The calculations used PBEsol as implemented in CP2K 2026.2. They were carried out for 11 crystals of space group R-3 that contain oxygen. The table gives the resulting density and lattice parameter a. The mean atomic mass was taken from the formula. The calculations do not affect it.

```
crystal    mean atomic mass (u)  density (g/cm³)  a (Å)
ScAlO3                     24.0            4.060   5.12
MgTiO3                     24.0            3.834   5.09
Li2MoGeO6                  27.8            4.782   5.05
TeSeO6                     37.8            5.690   4.87
Li2NbBiO6                  41.2            5.952   5.25
ScInO3                     41.6            5.223   5.47
KTaO3                      53.6            5.933   5.41
La2LuAlO6                  57.6            7.528   5.70
TiRuBi2O6                  66.3            9.100   5.76
Ba2TaBiO6                  76.1            7.950   6.12
LaTaPb2O6                  83.0            8.914   6.19
```

The lattice parameter a ranges from 4.87 Å for TeSeO6 to 6.19 Å for LaTaPb2O6. In most pairs of crystals, the one with the larger lattice parameter a also has the higher mean atomic mass. An exception appears with ScAlO3 and TeSeO6. With 5.12 Å, ScAlO3 has the larger lattice parameter a, while TeSeO6 has 4.87 Å. The mean atomic mass of ScAlO3, 24.0 u, is lower than the 37.8 u of TeSeO6. The 3 crystals that contain tantalum have a mean lattice parameter a of 5.91 Å. The others have a mean of 5.29 Å. Calculations of this kind leave open whether each crystal can be made. Some of the crystals exist only on paper.